**Ionisation energy and electron affinity of films with (11-20) faces**

The table lists the ionisation energy and electron affinity of 14 films with (11-20) faces. The values were calculated with WC in SIESTA 5.4.2. The geometries come from an earlier relaxation with PBEsol.

| crystal | crystal structure | film | ionisation energy (eV) | electron affinity (eV) |
|---|---|---|---|---|
| ScAlN2(11-20) | R-3m | 7.6 Å | 3.497 | 2.897 |
| Mg2Zn3S5(11-20) | R3m | 5.8 Å | 6.106 | 3.006 |
| AlGaPN(11-20) | P3m1 | 3.5 Å | 5.514 | 3.053 |
| ZnBe3Se2S2(11-20) | R3m | 7.2 Å | 6.064 | 3.557 |
| K3Na2Bi5S10(11-20) | – | 10 Å, Na at the surface | 4.688 | 3.609 |
| Ga3AlAs4(11-20) | P3m1 | 4.0 Å | 5.532 | 3.655 |
| In2TeC(11-20) | R3m | 3.9 Å | 4.961 | 3.825 |
| Ga5As4P(11-20) | R3m | 7.9 Å | 4.962 | 3.937 |
| GaN(11-20) | wurtzite | 8.0 Å | 5.802 | 4.011 |
| CrCdSe2(11-20) | R3m | 4.2 Å | 4.195 | 4.108 |
| LiNbO3(11-20) | R3c | 7.7 Å | 7.062 | 4.257 |
| SnGeSiC(11-20) | R3m | 7.4 Å | 4.463 | 4.340 |
| WSiC2(11-20) | R3m | 6.2 Å | 4.645 | 4.554 |
| Ga2CO(11-20) | R3m | 6.6 Å | 5.061 | 4.937 |

In this table, the ionisation energy and the electron affinity show no clear relation.